## Table of surface energy and mean nearest-neighbour distance for films with (100) faces

We calculate the surface energy and mean nearest-neighbour distance of 14 films with (100) faces with PET-OMat-S in UPET, and the table below gives the results.

| crystal | crystal structure | film | surface energy (J/m²) | mean nearest-neighbour distance (Å) |
|---|---|---|---|---|
| Li2Sn5(100) | P4/mbm | 5.1 Å | 0.379 | 2.94 |
| Pb6SeS5(100) | C2/m | 12.6 Å | 0.287 | 2.79 |
| TaW(100) | Cmmm | 11.1 Å | 3.284 | 2.73 |
| Ta2W(100) | Fmmm | 8.1 Å | 2.973 | 2.67 |
| Ca2Pd2Ge(100) | Fdd2 | 4.9 Å | 0.972 | 2.66 |
| WSiGe(100) | I4mm | 6.6 Å | 2.195 | 2.59 |
| Y2AlNi2(100) | Immm | 6.2 Å | 1.334 | 2.57 |
| Ni2PtRu3(100) | Pmma | 7.4 Å | 2.362 | 2.51 |
| AlGaNi4Re2(100) | C2/m | 7.1 Å | 2.200 | 2.45 |
| CeZnSbO(100) | P4/nmm | 4.1 Å | 0.436 | 2.45 |
| VNi2(100) | Immm | 3.7 Å | 2.604 | 2.36 |
| Ti2SiC(100) | Pmn2_1 | 4.5 Å | 2.145 | 2.12 |
| Ga3AsN2(100) | I-4m2 | 5.3 Å | 0.858 | 2.03 |
| Al2B3N5(100) | C2 | 6.3 Å | 2.086 | 1.54 |

In this table, surface energy and mean nearest-neighbour distance show no clear relation. Of all entries, Li2Sn5(100) shows the largest mean nearest-neighbour distance (2.94 Å) and Al2B3N5(100) the smallest mean nearest-neighbour distance (1.54 Å).